Table of mean nearest-neighbour distance, formation energy and minimum direct gap for crystals of three elements

Calculated values of mean nearest-neighbour distance, formation energy and minimum direct gap are tabulated for 9 crystals of three elements. The method is LDA and the program VASP.

```
crystal,structure,mean nearest-neighbour distance (Å),formation energy (eV/atom),minimum direct gap (eV)
ZrSiO4,I4_1/amd,1.706,-3.5771,5.1
K2Pb2Se5,C2/c,2.799,-0.6219,1.1
Sr2HN,R-3m,2.597,-0.8690,1.8
SrLi4P2,R-3m,2.559,-0.9020,1.7
Zr2GeO6,Immm,2.098,-2.9914,1.0
SnSiO4,C2,1.690,-2.3192,3.0
Rb3TaO8,I-42m,1.837,-1.7666,3.5
Cd5Te4S,R3m,2.694,-0.3915,0.2
Hf3TiO8,Pmm2,1.987,-3.8020,2.8
```

On the whole, the minimum direct gap is smaller where the mean nearest-neighbour distance is larger. Sr2HN and Zr2GeO6 go against this: Sr2HN has the larger mean nearest-neighbour distance (2.597 Å against 2.098 Å), yet its minimum direct gap is larger (1.8 eV against 1.0 eV). ZrSiO4 and SnSiO4 have nearly the same mean nearest-neighbour distance (1.706 Å and 1.690 Å) but clearly different minimum direct gaps (5.1 eV and 3.0 eV).